## Calculated ionisation energy and minimum direct gap for films that contain lead

This table gives calculated values of the ionisation energy and minimum direct gap for 6 films that contain lead, obtained with optB86b-vdW in VASP. Structural relaxation preceded the calculations and was done with PBEsol.

```
crystal           crystal structure                     film  ionisation energy (eV)  minimum direct gap (eV)
CsPbBr3(010)                   Pnma                    9.1 Å                     6.0                      3.2
PbCl2(100)                     Pnma                    7.5 Å                     5.8                      2.8
CdPbSeS(11-20)                  R3m                    6.1 Å                     5.3                      2.1
CdPbTe2(11-20)                 R-3m                    4.4 Å                     5.0                      1.4
Hg2Pb3Te5(11-20)                  –  11 Å, Hg at the surface                     5.0                      0.6
Pb5TeSe4(100)                  C2/m                    6.3 Å                     4.7                      0.6
```

The ionisation energy is highest for CsPbBr3(010) (6.0 eV) and lowest for Pb5TeSe4(100) (4.7 eV). In most of the table, where the minimum direct gap is larger, the ionisation energy is higher as well. The 3 crystals that contain tellurium have a mean ionisation energy of 4.9 eV. For the others the mean is 5.7 eV.